## Formation energy and band gap of crystals of space group Pmmm that contain nitrogen

This table covers 9 crystals of space group Pmmm that contain nitrogen. Its columns give the formation energy and band gap. The numbers come from PBEsol calculations run in Quantum ESPRESSO 7.5.

```
crystal   formation energy (eV/atom)  band gap (eV)
Nb7MoN8                       -1.084          0.000
Y2InN3                        -1.189          0.513
YScInN3                       -1.228          0.739
ZrNb7N8                       -1.300          0.000
TiNb7N8                       -1.303          0.000
YSc2InN4                      -1.422          0.629
YSc2GaN4                      -1.482          0.473
Ti4CN3                        -1.724          0.000
YSc2AlN4                      -1.747          0.176
```

The band gap does not rise or fall in any clear way with the formation energy. For these crystals, the two seem unrelated. Now split the table into two groups. 3 crystals contain indium. Their mean band gap is 0.627 eV. The remaining crystals have a mean band gap of 0.108 eV.